## Calculated mean nearest-neighbour distance, shear modulus and Poisson's ratio of elemental crystals

The following table contains calculated values of the mean nearest-neighbour distance, shear modulus and Poisson's ratio for 8 elemental crystals. The calculations were carried out in GPAW 26.7.0 with PBE.

```
crystal  structure  mean nearest-neighbour distance (Å)  shear modulus (GPa)  Poisson's ratio
Si         diamond                               2.3709                   62            0.216
Fe          I4/mmm                               2.4299                  119            0.243
Ge             R-3                               2.5131                   39            0.216
Ge           Pm-3m                               2.7099                   24            0.347
Ag             hcp                               2.9314                   28            0.361
Pb         diamond                               3.0461                    9            0.345
Zr             hcp                               3.1827                   34            0.339
Cs             bcc                               5.3301                    1            0.357
```

As a rule, the crystals with the higher Poisson's ratio are those with the lower shear modulus. This does not hold for Ag and Pb. The Poisson's ratio of Ag is higher (0.361 against 0.345), but its shear modulus is higher (28 GPa against 9 GPa).